**A survey of lattice parameter a, density and formation energy in crystals of space group Pmmm that contain silicon**

Calculations with WC in SIESTA 5.4.2 supplied the lattice parameter a, density and formation energy for the 11 crystals of space group Pmmm that contain silicon listed here. Unlike the other columns, the mean atomic mass was not calculated but derived from each formula.

```
crystal,a (Å),density (g/cm³),formation energy (eV/atom),mean atomic mass (u)
Ti3TaSi2Ge2,3.6196,7.1,-0.459,65.75
ZrTi2NbSi4,3.6414,5.2,-0.536,49.03
ZrTi2MoSi4,3.5806,5.4,-0.468,49.41
ZrTiSiGe,3.8057,5.9,-0.566,59.95
ZrTiSi2,3.7671,5.1,-0.591,48.82
ZrHfTi2Si4,3.7472,6.2,-0.562,59.72
ZrTi2TaSi4,3.6480,6.4,-0.499,60.03
HfTi3Si4,3.6743,6.0,-0.571,54.30
ZrVPd2Si4,4.1490,6.7,-0.533,58.42
TiTaSiGe,3.5885,8.8,-0.384,82.38
Ti3TaSi4,3.5697,6.2,-0.525,54.61
```

Among these crystals, ZrVPd2Si4 has the largest lattice parameter a, at 4.1490 Å, and Ti3TaSi4 the smallest, at 3.5697 Å. Where the formation energy is higher, the lattice parameter a is generally smaller.

The tendency does not hold everywhere. For ZrVPd2Si4, the formation energy is -0.533 eV/atom, above the -0.571 eV/atom of HfTi3Si4, but the lattice parameter a of ZrVPd2Si4, 4.1490 Å, is larger than that of HfTi3Si4, 3.6743 Å. For the 4 members of the table that contain tantalum, the mean lattice parameter a comes to 3.6065 Å. The other crystals reach a mean of 3.7665 Å.